The table below lists the density, volume per atom and band gap of 16 crystals that contain nitrogen, which we calculate with r2SCAN+rVV10 in VASP. The formula gives the mean atomic mass, so no calculation enters it.

\begin{tabular}{lrrrr}
\hline
crystal & density (g/cm³) & volume per atom (Å³) & band gap (eV) & mean atomic mass (u) \\
\hline
NiH12N6O4 (C2/m) & 2.0 & 7.8 & 1.7 & 9.5 \\
NaCNO (Cm) & 2.0 & 13.2 & 5.1 & 16.3 \\
AlBN2 (C2/m) & 2.5 & 10.9 & 3.5 & 16.5 \\
AlB3P2N2 (P3m1) & 2.7 & 11.5 & 0.0 & 18.7 \\
GaB5PN5 (P3m1) & 3.4 & 9.3 & 0.0 & 18.7 \\
GaH2N (P3m1) & 3.5 & 10.2 & 3.9 & 21.4 \\
Al3InB2N6 (Cm) & 3.6 & 11.6 & 1.4 & 25.1 \\
ScGaN2 (R3m) & 4.6 & 12.9 & 2.5 & 35.7 \\
YScN2 (P4/mmm) & 5.1 & 13.1 & 0.4 & 40.5 \\
Al2B4Sb3N3 (Amm2) & 4.2 & 16.8 & 0.0 & 42.0 \\
Ge3Sn3N8 (R3) & 6.2 & 13.0 & 1.1 & 49.0 \\
ZrMoN2 (P-3m1) & 8.1 & 11.0 & 0.0 & 53.8 \\
Ga4SbN3 (P3m1) & 6.0 & 15.2 & 0.0 & 55.3 \\
ReNCl4 (I4) & 4.2 & 22.4 & 1.1 & 57.0 \\
Ga3In3Sb2N4 (Cm) & 6.6 & 17.9 & 0.0 & 71.1 \\
In4AsPN2 (P-42m) & 6.0 & 20.6 & 0.0 & 74.1 \\
\hline
\end{tabular}

For volume per atom, the values run between 7.8 Å³ for NiH12N6O4 and 22.4 Å³ for ReNCl4. In most cases, a higher mean atomic mass goes together with a larger volume per atom. The tendency does not hold for ZrMoN2 and NaCNO. With 53.8 u against 16.3 u, ZrMoN2 has the higher mean atomic mass, yet its volume per atom (11.0 Å³) is smaller than that of NaCNO (13.2 Å³). A mean volume per atom of 16.7 Å³ holds for the 3 crystals that contain indium, against 12.9 Å³ for the remaining ones.